## Table of minimum direct gaps for crystals that contain tellurium

The table below lists minimum direct gaps for 10 crystals that contain tellurium. These are calculated values, obtained with vdW-DF-cx using VASP 6.6.1. The atomic positions and cell shapes were taken from a prior PBE+D3(BJ) relaxation. Unlike the other columns, the mean atomic mass does not depend on the calculations. It is given by the formula.

```
crystal        structure  mean atomic mass (u)  minimum direct gap (eV)
InBi2SbTe4S2          Pm                   123                    0.501
Sc2BiSbTe2Se4         Cm                    99                    0.393
GaIn3Te2Se2           Cm                   103                    0.173
WTeS              P6_3mc                   114                    1.463
Al2TeSe              R3m                    65                    1.379
WTeSe             P6_3mc                   130                    1.371
MoTe4Br              P-1                   114                    0.715
HfGeTe4           Cmc2_1                   127                    0.186
Bi2Te3              R-3m                   160                    0.217
Sb2Te2Se             R3m                   116                    0.173
```

A similar mean atomic mass does not mean a similar minimum direct gap. MoTe4Br has 114 u and Sb2Te2Se has 116 u, yet the minimum direct gaps are 0.715 eV and 0.173 eV. Comparing the mean atomic mass with the minimum direct gap across the table, no obvious trend shows up.

Keep in mind that these results say nothing about whether each crystal can be made. Some of them exist only on paper.